### Table of density and volume per atom for crystals of three elements

Calculated with PBE in GPAW, the density and volume per atom of 19 crystals of three elements are collected in the table below. Mean atomic masses in the table follow from the formulas and are not results of the calculations.

| crystal | structure | density (g/cm³) | mean atomic mass (u) | volume per atom (Å³) |
|---|---|---|---|---|
| ZnGa2Te4 | Ama2 | 5.375 | 102.18 | 31.6 |
| YSc2Sb3 | Immm | 5.606 | 90.68 | 26.9 |
| Al2GaP3 | I-4m2 | 2.848 | 36.10 | 21.1 |
| Ni2RuGe6 | P-3m1 | 7.380 | 72.69 | 16.4 |
| Bi2TeO2 | I4/mmm | 9.240 | 115.51 | 20.8 |
| Ru4Ge3Pb | R3 | 10.869 | 103.67 | 15.8 |
| VWSi2 | Pmm2 | 8.530 | 72.74 | 14.2 |
| HfSiO4 | I4_1/amd | 6.727 | 45.10 | 11.1 |
| AlGaO3 | R32 | 5.033 | 28.94 | 9.5 |
| SiGeC | C2/m | 4.253 | 37.58 | 14.7 |
| ZnSnAs2 | P-4m2 | 5.294 | 83.48 | 26.2 |
| Zn2GeO4 | spinel | 5.876 | 38.20 | 10.8 |
| W4BS | I-4m2 | 15.010 | 129.71 | 14.3 |
| K2TiF6 | P-3m1 | 2.853 | 26.67 | 15.5 |
| Mg3In3Ge2 | Pm | 5.114 | 70.33 | 22.8 |
| GeSnTe2 | P4/mmm | 6.196 | 111.63 | 29.9 |
| Al10WMo | P312 | 4.907 | 45.80 | 15.5 |
| ZrTiO4 | Pmmm | 4.730 | 33.85 | 11.9 |
| Al6Ni2Ru | P-3m1 | 4.416 | 42.26 | 15.9 |

As a rule, a higher density goes with a higher mean atomic mass in this table, though not in every case. One exception is HfSiO4: its density is higher than that of ZnSnAs2 (6.727 g/cm³ against 5.294 g/cm³), yet its mean atomic mass is lower (45.10 u against 83.48 u). Although the atoms of ZnSnAs2 are heavier, it is the less dense of the two because they take up more room, with a volume per atom of 26.2 Å³ against 11.1 Å³ for HfSiO4. Since density is the mean atomic mass divided by the volume per atom, this accounts for the difference.